Results for films with (010) faces: electron affinity, ionisation energy and band gap

I used VASP 6.6.1 with PBEsol to calculate the electron affinity, ionisation energy and band gap for 14 films with (010) faces. The table gives the values I obtained. The atomic positions and cell shapes come from a relaxation that I had done before with PBE.

```
crystal         crystal structure    film  electron affinity (eV)  ionisation energy (eV)  band gap (eV)
GeSnTeS(010)                   Cm   6.3 Å                   4.211                    4.72           0.51
SiO2(010)                  Pna2_1  14.2 Å                   4.457                    8.10           3.65
YSc2N3(010)                  Immm   4.7 Å                   2.733                    3.18           0.45
MgZnO2(010)                  C2/m   7.6 Å                   4.135                    4.88           0.75
TiO2(010)                    Pbca  13.9 Å                   5.576                    7.76           2.19
ZrO2(010)                  P2_1/c  10.5 Å                   1.543                    3.66           2.12
AlGaInAs3(010)               Imm2   4.2 Å                   3.950                    5.26           1.31
AlGaSe3(010)                   Cc   6.8 Å                   4.266                    5.72           1.46
Na2S(010)                    Pnma   4.3 Å                   1.526                    3.22           1.69
YTaO4(010)                   P2/c   5.5 Å                   3.077                    7.68           4.61
CaMgF4(010)                  Cmmm  14.3 Å                   2.597                    8.29           5.69
Al4SbAsP2(010)                 Cm   8.1 Å                   4.308                    5.37           1.06
Lu2YN3(010)                  Immm   9.6 Å                   3.115                    3.33           0.21
SnSiO4(010)                  Cmmm   9.8 Å                   5.853                    7.05           1.20
```

There is a rough trend in the table. The crystals with a higher ionisation energy usually also have a larger band gap. For MgZnO2(010) and Na2S(010), the relation is reversed. The ionisation energy of MgZnO2(010) is higher (4.88 eV against 3.22 eV), but its band gap is smaller (0.75 eV against 1.69 eV).

I found that TiO2(010) and YTaO4(010) are very close in ionisation energy, with 7.76 eV and 7.68 eV, while the band gap is 2.19 eV for the first and 4.61 eV for the second. I found the largest band gap for CaMgF4(010), at 5.69 eV, while the smallest belongs to Lu2YN3(010), at 0.21 eV.